**Lattice parameter a and density of crystals of space group Im-3m that contain niobium from calculation**

The table below lists the lattice parameter a and density of 7 crystals of space group Im-3m that contain niobium, calculated at the PBEsol level with GPAW 26.7.0. The mean atomic mass given in the table follows from the composition alone and does not depend on the calculations.

| crystal | a (Å) | mean atomic mass (u) | density (g/cm³) |
|---|---|---|---|
| NbV3Rh12 | 7.58 | 92.5 | 11.3 |
| Nb4Co7Ge6 | 7.65 | 71.8 | 9.0 |
| Ta3NbAl12 | 7.95 | 60.0 | 6.4 |
| Hf3NbAl12 | 8.08 | 59.5 | 6.0 |
| Li4TiNb3 | 6.21 | 44.3 | 4.9 |
| TiNb3Al12 | 7.93 | 40.6 | 4.3 |
| Ti3NbAl12 | 7.91 | 35.0 | 3.8 |

The mean atomic mass does not follow the lattice parameter a in any evident way across this set. Averaged over the 4 crystals that contain aluminium, the lattice parameter a is 7.97 Å, compared with 7.15 Å for the others. The lattice parameter a of Ta3NbAl12 (7.95 Å) is close to that of Ti3NbAl12 (7.91 Å), yet the two differ markedly in mean atomic mass, with 60.0 u against 35.0 u. The largest lattice parameter a in the table is found for Hf3NbAl12, at 8.08 Å, and the smallest for Li4TiNb3, at 6.21 Å.